This table holds 6 films that contain magnesium. Its columns give the mean nearest-neighbour distance, band gap, ionisation energy and electron affinity. All values came from r2SCAN calculations in the unnamed code.

| crystal | crystal structure | film | mean nearest-neighbour distance (Å) | band gap (eV) | ionisation energy (eV) | electron affinity (eV) |
|---|---|---|---|---|---|---|
| BaSr2MgO4(11-20) | – | 8 Å, Mg at the surface | 2.1864 | 2.138 | 3.9 | 1.8 |
| Mg3N2(10-10) | P6_3/mmc | 6.0 Å | 2.0303 | 0.741 | 3.4 | 2.7 |
| Mg4Zn3O7(001) | C2/m | 13.4 Å | 2.0441 | 2.236 | 5.5 | 3.3 |
| MgZn2O3(010) | Imm2 | 4.9 Å | 1.8783 | 2.313 | 6.0 | 3.7 |
| MgZnHgTe3(11-20) | P3m1 | 11.2 Å | 2.6942 | 1.585 | 5.4 | 3.9 |
| CaMg2Sb2(10-11) | P-3m1 | 14.2 Å | 2.8745 | 1.212 | 5.1 | 3.9 |

The band gap ranged from 0.741 eV for Mg3N2(10-10) to 2.313 eV for MgZn2O3(010). A larger band gap generally went with a higher ionisation energy. This was a tendency, not a strict rule. Compare BaSr2MgO4(11-20) with MgZnHgTe3(11-20). The band gap of BaSr2MgO4(11-20) was 2.138 eV, that of MgZnHgTe3(11-20) was 1.585 eV. The ionisation energy came to 3.9 eV and 5.4 eV. So the ionisation energy of BaSr2MgO4(11-20) was lower, against the tendency. Among the crystals that contain oxygen, 3 in all, the band gap averaged 2.229 eV. The remaining crystals averaged 1.179 eV.